This section treats 14 films that contain boron. The table gives their work function and density of states near the Fermi level, each computed with PBE in CP2K.

```json
[
  {"crystal": "Ga2B5N7(110)", "crystal structure": "–", "film": "9 Å, Ga at the surface", "work function (eV)": 3.075, "DOS within 0.2 eV of the Fermi level (states/eV per atom)": 0.197},
  {"crystal": "Sc2BC2(110)", "crystal structure": "I4/mmm", "film": "4.7 Å", "work function (eV)": 3.111, "DOS within 0.2 eV of the Fermi level (states/eV per atom)": 0.481},
  {"crystal": "NbB(001)", "crystal structure": "Cmcm", "film": "6.3 Å", "work function (eV)": 3.597, "DOS within 0.2 eV of the Fermi level (states/eV per atom)": 0.335},
  {"crystal": "ZrTaB2(10-10)", "crystal structure": "R-3m", "film": "3.9 Å", "work function (eV)": 3.899, "DOS within 0.2 eV of the Fermi level (states/eV per atom)": 0.483},
  {"crystal": "Nb2V3B5(110)", "crystal structure": "–", "film": "8 Å, Nb at the surface", "work function (eV)": 3.998, "DOS within 0.2 eV of the Fermi level (states/eV per atom)": 0.544},
  {"crystal": "LuNi2B2C(100)", "crystal structure": "I4/mmm", "film": "6.9 Å", "work function (eV)": 4.165, "DOS within 0.2 eV of the Fermi level (states/eV per atom)": 0.523},
  {"crystal": "InB2P3(10-10)", "crystal structure": "–", "film": "8 Å, In at the surface", "work function (eV)": 4.197, "DOS within 0.2 eV of the Fermi level (states/eV per atom)": 0.371},
  {"crystal": "Ta2V3B5(110)", "crystal structure": "–", "film": "8 Å, Ta at the surface", "work function (eV)": 4.299, "DOS within 0.2 eV of the Fermi level (states/eV per atom)": 0.605},
  {"crystal": "LuRuB4(010)", "crystal structure": "Pbam", "film": "11.4 Å", "work function (eV)": 4.556, "DOS within 0.2 eV of the Fermi level (states/eV per atom)": 0.264},
  {"crystal": "Ta2V3B10(11-20)", "crystal structure": "–", "film": "8 Å, Ta at the surface", "work function (eV)": 4.601, "DOS within 0.2 eV of the Fermi level (states/eV per atom)": 0.254},
  {"crystal": "WB(001)", "crystal structure": "Cmcm", "film": "7.8 Å", "work function (eV)": 4.674, "DOS within 0.2 eV of the Fermi level (states/eV per atom)": 0.600},
  {"crystal": "AlBAs2(110)", "crystal structure": "C2/m", "film": "10.5 Å", "work function (eV)": 4.741, "DOS within 0.2 eV of the Fermi level (states/eV per atom)": 0.326},
  {"crystal": "ReB2(10-10)", "crystal structure": "P6_3/mmc", "film": "7.6 Å", "work function (eV)": 4.943, "DOS within 0.2 eV of the Fermi level (states/eV per atom)": 0.307},
  {"crystal": "VB2(11-20)", "crystal structure": "–", "film": "8 Å, V at the surface", "work function (eV)": 5.212, "DOS within 0.2 eV of the Fermi level (states/eV per atom)": 0.352}
]
```

Among these crystals, Ta2V3B5(110) has the highest density of states near the Fermi level, 0.605 states/eV per atom, and Ga2B5N7(110) the lowest, 0.197 states/eV per atom. Knowing the density of states near the Fermi level of a crystal in this table tells little about its work function.